Crystals that contain hafnium: computed volume per atom and formation energy

We calculate the volume per atom and formation energy of 10 crystals that contain hafnium with PBEsol, using VASP, and collect the results in the table below. The formula fixes the mean atomic mass, so this column is not a calculated result.

\begin{tabular}{lrrr}
\hline
crystal & mean atomic mass (u) & volume per atom (Å³) & formation energy (eV/atom) \\
\hline
Hf3Ti3Al2Pt (Amm2) & 103 & 18.147 & -0.416 \\
HfNiSiGe (Pm) & 84 & 15.191 & -0.423 \\
HfNbAs4 (Cm) & 95 & 18.441 & -0.622 \\
ScZrHf2N (Cmcm) & 101 & 18.141 & -0.823 \\
ZrHf5AlGaN2 (Cm) & 111 & 16.282 & -1.110 \\
Hf2TiCN2 (Pm) & 74 & 10.983 & -1.665 \\
Sr3HfNb2O9 (P-3m1) & 51 & 13.222 & -3.123 \\
SrHfSi3O9 (P-6c2) & 35 & 13.560 & -3.148 \\
Zr3Hf3Si2O16 (F222) & 47 & 10.354 & -3.413 \\
Ba3Zr2HfO9 (P4/mmm) & 61 & 14.505 & -3.456 \\
\hline
\end{tabular}

The volume per atom and the mean atomic mass tend to move together: where the volume per atom is larger, the mean atomic mass is usually higher too. HfNbAs4 departs from this tendency. Its volume per atom is larger than that of ZrHf5AlGaN2 (18.441 Å³ against 16.282 Å³), but its mean atomic mass is lower (95 u against 111 u). The volume per atom spans from 10.354 Å³ for Zr3Hf3Si2O16 to 18.441 Å³ for HfNbAs4. Averaging over the 4 crystals that contain oxygen, we obtain a volume per atom of 12.910 Å³. The remaining crystals average 16.197 Å³.